**Calculated band gaps of crystals of space group Cm that contain oxygen**

The values below are band gaps of 9 crystals of space group Cm that contain oxygen, computed with PBEsol as implemented in CP2K. Before these calculations, all structures had been relaxed with r2SCAN. Mean atomic masses are taken from the formulas, while all other values are calculated.

<table>
<tr><th>crystal</th><th>mean atomic mass (u)</th><th>band gap (eV)</th></tr>
<tr><td>ZrHfN2O</td><td>63</td><td>1.8</td></tr>
<tr><td>Lu2ScNbO7</td><td>55</td><td>4.0</td></tr>
<tr><td>TiW2MoO8</td><td>53</td><td>0.0</td></tr>
<tr><td>Lu2NbAlO7</td><td>53</td><td>4.0</td></tr>
<tr><td>CdCu2SiSeO3</td><td>49</td><td>0.0</td></tr>
<tr><td>HfTiO4</td><td>48</td><td>3.1</td></tr>
<tr><td>Nb2O5</td><td>38</td><td>2.5</td></tr>
<tr><td>ZrHfSi2O8</td><td>38</td><td>4.4</td></tr>
<tr><td>MgZnSi2GeO8</td><td>27</td><td>2.4</td></tr>
</table>

Averaged over the 3 crystals that contain niobium, the band gap is 3.5 eV, compared with 2.0 eV for the rest. Sorting by mean atomic mass gives no clear order in band gap.